Films that contain germanium and their ionisation energy, surface energy and minimum direct gap

Calculations with LDA in VASP 6.6.1 gave the ionisation energy, surface energy and minimum direct gap of 11 films that contain germanium. The table shows the results.

```
crystal            crystal structure    film  ionisation energy (eV)  surface energy (J/m²)  minimum direct gap (eV)
HfGeO4(100)                     Cmmm  12.9 Å                    8.19                   1.19                    1.275
SiGeO4(100)                   Pmn2_1   8.3 Å                    7.10                   2.57                    1.268
Ge3N4(0001)                   P6_3/m   6.1 Å                    6.50                   2.31                    1.171
Zn2GeS4(101)                   I-42m   4.7 Å                    6.49                   0.48                    2.839
SiGeSnN4(010)                 P2_1/m   6.2 Å                    6.16                   2.10                    0.692
GeSe2(010)                      Fdd2  15.5 Å                    5.92                   0.35                    1.309
Ga2GeTe(11-20)                   R3m   4.2 Å                    5.18                   0.53                    1.092
Si2GeC(100)                   Pmn2_1   6.7 Å                    5.06                   1.38                    0.741
Sc2GeTe2Se2(100)                Imm2   5.6 Å                    4.86                   0.29                    1.045
Ge2SnTe2Se(11-20)               P3m1   6.2 Å                    4.77                   0.53                    0.512
Mg2Ge(110)              antifluorite   9.0 Å                    3.98                   0.88                    0.236
```

- The smallest minimum direct gap belongs to Mg2Ge(110) (0.236 eV). The largest belongs to Zn2GeS4(101) (2.839 eV).
- The minimum direct gap tends to follow the ionisation energy. When the ionisation energy is higher, the minimum direct gap is mostly larger.
- Ge3N4(0001) and GeSe2(010) break the pattern. The ionisation energy is 6.50 eV for Ge3N4(0001) and 5.92 eV for GeSe2(010). The minimum direct gap is 1.171 eV for Ge3N4(0001) and 1.309 eV for GeSe2(010), so that of Ge3N4(0001) is smaller.
- HfGeO4(100) and Zn2GeS4(101) are another exception. HfGeO4(100) has the higher ionisation energy, with 8.19 eV against 6.49 eV. Yet its minimum direct gap is smaller than that of Zn2GeS4(101), with 1.275 eV against 2.839 eV.
- With 6.50 eV and 6.49 eV, Ge3N4(0001) and Zn2GeS4(101) hardly differ in ionisation energy. In minimum direct gap they clearly do, with 1.171 eV and 2.839 eV.